# Table of defect formation energy and outward shift of the neighbours for point defects in crystals that contain molybdenum

Calculated quantities: defect formation energy and outward shift of the neighbours. Set: 9 point defects in crystals that contain molybdenum. Method: r2SCAN. Program: unnamed code.

```
crystal     crystal structure                                                                  defect  defect formation energy (eV)  mean outward shift of neighbours (Å)
W3MoSi8                  Cmmm                               W vacancy (site 1 of 2), cell of 35 atoms                          3.53                                -0.040
Al2Mo                  P4/mmm  Mo vacancy, +0.75% biaxial strain in the (001) plane, cell of 47 atoms                          2.13                                -0.038
W2MoSi6                  C2/m               Si vacancy (next to 2 Mo, 5 Si and 3 W), cell of 26 atoms                          2.86                                -0.015
TaWMo2N4                P-6m2                                      W-on-Mo antisite, cell of 32 atoms                          0.56                                -0.014
BaMo6S8                   R-3                                            Mo vacancy, cell of 29 atoms                          2.51                                -0.014
WMoN2                  Pmc2_1                                            Mo vacancy, cell of 31 atoms                          0.41                                 0.004
Ti2MoSi2               P4/mbm                                     Ti-on-Mo antisite, cell of 40 atoms                         -0.37                                 0.004
WMo2C3                  P-6m2                                            Mo vacancy, cell of 23 atoms                          6.10                                 0.090
Ti3MoSi2C6                 C2                                            Si vacancy, cell of 35 atoms                          3.37                                 0.342
```

Outward shift of the neighbours and defect formation energy do not follow each other in any evident way here. Of all entries, the Mo vacancy in WMo2C3 has the highest defect formation energy, 6.10 eV, and the Ti-on-Mo antisite in Ti2MoSi2 the lowest, -0.37 eV.